## Table of minimum direct gap and volume per atom for crystals of 5 elements

Calculations with r2SCAN in VASP gave the minimum direct gap and volume per atom of 11 crystals of 5 elements shown in the table.

| crystal | structure | minimum direct gap (eV) | volume per atom (Å³) |
|---|---|---|---|
| LaAg2SbSe2O2 | P4mm | 0.6 | 19.106 |
| CsRbSiI5Br | Imm2 | 0.6 | 41.045 |
| Al3GaSb2AsP | Pm | 1.1 | 25.232 |
| Mg4Hg2Te4SeS | C2 | 1.4 | 31.220 |
| BaSrZrPbO6 | F-43m | 3.0 | 14.998 |
| LaTiAlGeO6 | F-43m | 3.0 | 11.092 |
| Mg3ZnSi2Sn2O12 | P1 | 3.2 | 11.136 |
| BaScNbPbO6 | R3 | 3.2 | 13.844 |
| SrCaHfPbO6 | F-43m | 3.3 | 14.265 |
| Li3AlMo2As2O14 | P-1 | 3.3 | 11.130 |
| ZnAl3GaCdO8 | R3m | 3.5 | 10.241 |

In most cases, the larger the minimum direct gap, the smaller the volume per atom. One exception: minimum direct gap is 3.3 eV for SrCaHfPbO6 and 3.0 eV for LaTiAlGeO6, while volume per atom is 14.265 Å³ for SrCaHfPbO6 and 11.092 Å³ for LaTiAlGeO6, so the volume per atom of SrCaHfPbO6 is larger despite its larger minimum direct gap.